Computed band gaps for a set of crystals of space group R32

I calculated the band gaps of 6 crystals of space group R32 with LDA, using SIESTA, and the values are collected below. All structures come from an earlier relaxation with PBE+D3(BJ). Unlike the other columns, the mean atomic mass follows directly from the formula. With LDA, calculated band gaps usually come out smaller than measured values.

| crystal | band gap (eV) | mean atomic mass (u) |
|---|---|---|
| AlB5N6 | 3.649 | 14 |
| ScB5N6 | 2.125 | 15 |
| InB5N6 | 3.084 | 21 |
| B5SbN6 | 0.000 | 22 |
| Si2GePb3Cl18 | 2.062 | 58 |
| SiGe2Pb3Cl18 | 1.979 | 60 |

As a tendency, the crystals whose mean atomic mass is higher have a smaller band gap. An exception to this tendency: InB5N6 has a mean atomic mass of 21 u, above the 15 u of ScB5N6, but its band gap (3.084 eV) is larger than that of ScB5N6 (2.125 eV). Of all entries, AlB5N6 shows the largest band gap, at 3.649 eV, while the smallest band gap belongs to B5SbN6, at 0.000 eV.